Band gap and ionisation energy of films that contain oxygen

The band gap and ionisation energy of 7 films that contain oxygen were calculated with vdW-DF3-opt1 in Quantum ESPRESSO and are tabulated below. All structures are those obtained by prior relaxation with HSE06.

| crystal | crystal structure | film | band gap (eV) | ionisation energy (eV) |
|---|---|---|---|---|
| Bi2SO2(001) | Pnnm | 7.6 Å | 1.70 | 5.2 |
| HfGeO4(101) | I4_1/a | 13.2 Å | 3.32 | 6.4 |
| TiO2(110) | Pbcn | 10.5 Å | 2.68 | 7.4 |
| MgTiO3(11-20) | R3c | 5.1 Å | 3.44 | 6.9 |
| Pb3O4(100) | Pbam | 17.0 Å | 1.34 | 6.2 |
| Zn2GaNO2(100) | Cmc2_1 | 4.8 Å | 1.56 | 5.6 |
| InBiO3(11-20) | R3c | 11.7 Å | 2.43 | 6.3 |

Bi2SO2(001) has the lowest ionisation energy (5.2 eV), and TiO2(110) the highest (7.4 eV). Band gap and ionisation energy tend to rise together, a larger band gap mostly going with a higher ionisation energy. Although the band gap of Bi2SO2(001) is larger than that of Pb3O4(100) (1.70 eV against 1.34 eV), its ionisation energy is lower (5.2 eV against 6.2 eV).